Here 7 crystals that contain silicon are listed with density, Poisson's ratio and band gap. These values were calculated in GPAW with LDA.

| crystal | density (g/cm³) | Poisson's ratio | band gap (eV) |
|---|---|---|---|
| CoRuSi2 (P4/mmm) | 8.0 | 0.35 | 0.00 |
| SiGe (NiAs type) | 4.8 | 0.34 | 0.00 |
| Mo6SiGe (Pm-3) | 9.9 | 0.29 | 0.00 |
| HfPdSi (half-Heusler) | 9.8 | 0.32 | 0.76 |
| TiSiSe (P4/nmm) | 5.6 | 0.21 | 0.00 |
| Y2Ni2SiTe (R3m) | 6.7 | 0.28 | 0.37 |
| Al3Ru4Si (Im-3m) | 8.4 | 0.28 | 0.00 |

Sorting the table by the density does not bring the Poisson's ratios into any clear order. The Poisson's ratio ranges from 0.21 for TiSiSe to 0.35 for CoRuSi2.